### Crystals that contain chromium: longitudinal speed of sound and net spin moment per atom

This screening covers 11 crystals that contain chromium. For each crystal, the longitudinal speed of sound and net spin moment per atom were computed at the PBEsol level using the unnamed code.

| crystal | longitudinal speed of sound (km/s) | net moment per atom (μB) |
|---|---|---|
| CrN (rock salt) | 7.1 | 0.908 |
| MgCr4CdSe8 (F-43m) | 4.5 | 0.857 |
| CrReO4 (P-43m) | 4.1 | 0.788 |
| ZrCrN2 (P4/mmm) | 8.2 | 0.712 |
| NbCrN2 (Imma) | 8.0 | 0.556 |
| NbCrN2 (Fd-3m) | 7.8 | 0.527 |
| TiCrSb2 (P-3m1) | 4.9 | 0.475 |
| Cr2Pd3Pt5 (Pm) | 4.3 | 0.437 |
| VCrB4 (Pmma) | 10.3 | 0.158 |
| CrSbO3 (R3c) | 5.3 | 0.000 |
| TiCrO3 (R3c) | 7.8 | 0.000 |

Of all crystals listed, VCrB4 has the highest longitudinal speed of sound (10.3 km/s). CrReO4 has the lowest longitudinal speed of sound (4.1 km/s). The data give no sign of a systematic connection between net spin moment per atom and longitudinal speed of sound. Averaged over the 4 crystals that contain nitrogen, the longitudinal speed of sound is 7.8 km/s. Averaged over the rest, it is 5.9 km/s.